The table below lists the Young's modulus, bulk modulus and transverse speed of sound of 18 crystals of two elements, all calculated with r2SCAN in the unnamed code.

```
crystal    structure  Young's modulus (GPa)  bulk modulus (GPa)  transverse speed of sound (km/s)
NaPt2    cubic Laves                    193                 139                             2.419
AlAs       rock salt                    111                  91                             3.033
Zr3Al          Pm-3n                    131                 101                             2.946
Mg7Zn          P-6m2                     59                  42                             3.183
VNi2            Immm                    250                 235                             3.356
Si3As4         P-43m                    113                  66                             3.327
NbO2        I4_1/amd                    260                 200                             4.157
NiSi            Pnma                    234                 182                             3.880
NbN         wurtzite                    147                 239                             2.791
ThAu            Cmcm                     65                  97                             1.312
SnO2          rutile                    254                 207                             3.771
TaNb6         I4/mmm                     88                 179                             1.785
TaNb2    cubic Laves                    162                 190                             2.333
SnSe       rock salt                     79                  53                             2.298
AlAg            R-3m                     78                 102                             2.035
SiSn            R-3m                     72                  56                             2.503
AlRh            R-3m                    200                 189                             3.119
ZrNb            Cmmm                     73                 125                             1.854
```

As a rough rule, crystals with a higher Young's modulus here also tend to have a higher transverse speed of sound, though not in every case. For TaNb2 and Mg7Zn, the Young's modulus is 162 GPa and 59 GPa, and the transverse speed of sound is 2.333 km/s and 3.183 km/s. Here the crystal with the higher Young's modulus has the lower transverse speed of sound, against the tendency.